I ran G0W0@PBE calculations in VASP for 7 crystals that contain ruthenium, and the table gives the minimum direct gaps that came out of them. For the structures themselves I relied on a prior relaxation with PBE. The mean atomic mass is not a result of the calculations. It follows from the formula.

```json
[
  {"crystal": "TaRuSb", "structure": "half-Heusler", "mean atomic mass (u)": 135, "minimum direct gap (eV)": 1.91},
  {"crystal": "NbRuSb", "structure": "half-Heusler", "mean atomic mass (u)": 105, "minimum direct gap (eV)": 1.73},
  {"crystal": "VRuSb", "structure": "half-Heusler", "mean atomic mass (u)": 91, "minimum direct gap (eV)": 1.40},
  {"crystal": "RuOsAs4", "structure": "P2/m", "mean atomic mass (u)": 98, "minimum direct gap (eV)": 1.20},
  {"crystal": "RuAsP", "structure": "Pmn2_1", "mean atomic mass (u)": 69, "minimum direct gap (eV)": 1.20},
  {"crystal": "RuS2", "structure": "Pa-3", "mean atomic mass (u)": 55, "minimum direct gap (eV)": 0.78},
  {"crystal": "RuGe", "structure": "zinc blende", "mean atomic mass (u)": 87, "minimum direct gap (eV)": 0.55}
]
```

A higher mean atomic mass usually goes with a larger minimum direct gap here. RuOsAs4 and VRuSb go against this: with 98 u against 91 u, RuOsAs4 has the higher mean atomic mass, while its minimum direct gap (1.20 eV) is smaller than that of VRuSb (1.40 eV). Of the crystals in the table, 3 contain antimony. Their mean minimum direct gap is 1.68 eV, while the others average 0.93 eV.